### Results for crystals that contain mercury: minimum optical phonon frequency, formation energy and maximum zone-centre phonon frequency without LO shift

Runs in Quantum ESPRESSO with PBEsol gave the minimum optical phonon frequency, formation energy and maximum zone-centre phonon frequency without LO shift of the 17 crystals that contain mercury listed in the table. The column for mean atomic mass came from the chemical formula alone, not from any calculation.

```
crystal             min. optical phonon at Γ (cm⁻¹)  formation energy (eV/atom)  max. phonon at Γ, no LO shift (cm⁻¹)  mean atomic mass (u)
HgCdSe2 (R3m)                                    26                      -0.372                                 180.6                117.74
Hg2SeS (P4/mmm)                                  38                      -0.072                                 205.5                128.05
CdHgSeS (Pmm2)                                   28                      -0.380                                 251.6                106.01
MgHgS2 (P-4m2)                                   51                      -0.794                                 345.8                 72.25
Zn3HgSeS3 (P3m1)                                 29                      -0.594                                 333.2                 71.49
Hg3Te2Se (I-4m2)                                 18                      -0.136                                 147.9                155.99
BaHgF4 (R-3m)                                    46                      -2.602                                 319.4                 68.99
ZnHg2Te3 (I-4m2)                                 21                      -0.197                                 172.7                141.56
Hg2SeS (P3m1)                                    21                      -0.178                                 242.5                128.05
AlHgAsSe (R3m)                                   32                      -0.339                                 343.6                 95.37
HgSiCS (P3m1)                                    39                       0.197                                 647.1                 68.19
ZnCd2HgTe4 (P-4m2)                               21                      -0.297                                 175.2                125.15
Zn2HgS3 (P3m1)                                   31                      -0.577                                 336.4                 71.25
Hg2SeS (P-4m2)                                   20                      -0.182                                 225.1                128.05
ZnHgSeS (Pmm2)                                   31                      -0.441                                 270.3                 94.25
NiCu2Hg (P4/mmm)                                106                       0.079                                 225.1                 96.59
Hg6Te3Se2S (P3m1)                                14                      -0.124                                 232.4                148.03
```

A higher minimum optical phonon frequency tended to go with a lower mean atomic mass in this table. Against this tendency, the mean atomic mass of NiCu2Hg (96.59 u) was higher than that of Zn2HgS3 (71.25 u), even though NiCu2Hg had the higher minimum optical phonon frequency (106 cm⁻¹ against 31 cm⁻¹). Hg2SeS (P4/mmm) and CdHgSeS also went against the trend. Hg2SeS (P4/mmm) had the higher minimum optical phonon frequency of the two (38 cm⁻¹ against 28 cm⁻¹), but its mean atomic mass was higher, at 128.05 u against 106.01 u for CdHgSeS. NiCu2Hg came out with the highest minimum optical phonon frequency (106 cm⁻¹), while Hg6Te3Se2S had the lowest minimum optical phonon frequency (14 cm⁻¹). Mean minimum optical phonon frequency: 18 cm⁻¹ for the 4 crystals that contain tellurium, 38 cm⁻¹ for the others.